Calculated values of the substitution energy, distance to the site's neighbours and change in volume per atom are reported for 10 carbon-doped crystals. UPET was used throughout, with PET-OMAD-S as the method.

```
crystal     crystal structure                     defect  substitution energy (eV)  mean distance to neighbours (Å)  change in volume (%)
Ca4In2N              I4_1/amd  C-doped, cell of 28 atoms                     3.562                             2.44                  1.88
AlGa4P2N3                 R3m  C-doped, cell of 30 atoms                     2.306                             2.00                 -0.05
Ni2B                   I4/mcm  C-doped, cell of 24 atoms                     2.249                             2.11                 -0.18
Ti2Pb2P3F3               Pmmm  C-doped, cell of 30 atoms                     2.196                             1.99                 -1.83
TaNbN2                    P-6  C-doped, cell of 36 atoms                     2.023                             2.14                  0.32
Zr2AlN               P6_3/mmc  C-doped, cell of 32 atoms                     1.807                             2.26                  0.65
Zr3TiN4                P4/mmm  C-doped, cell of 32 atoms                     1.798                             2.23                  0.52
Hf3TiN4                  R-3m  C-doped, cell of 32 atoms                     1.462                             2.23                  0.52
Si7Sn                   P-43m  C-doped, cell of 32 atoms                     1.197                             2.04                 -3.84
Si                       Ia-3  C-doped, cell of 64 atoms                     0.985                             1.97                 -2.12
```

Crystals with a larger distance to the site's neighbours tend to have a larger change in volume per atom as well. Contrary to this tendency, C-doped Si7Sn has a larger distance to the site's neighbours than C-doped Ti2Pb2P3F3 (2.04 Å against 1.99 Å), while its change in volume per atom is smaller (-3.84 % against -1.83 %). The smallest change in volume per atom is obtained for C-doped Si7Sn, with -3.84 %, and the largest for C-doped Ca4In2N, with 1.88 %. The 6 crystals that contain nitrogen have a mean change in volume per atom of 0.64 %, compared with -1.99 % for the others. The energies reported for the defects, which are all neutral, correspond to the exchange of atoms with the pure elements.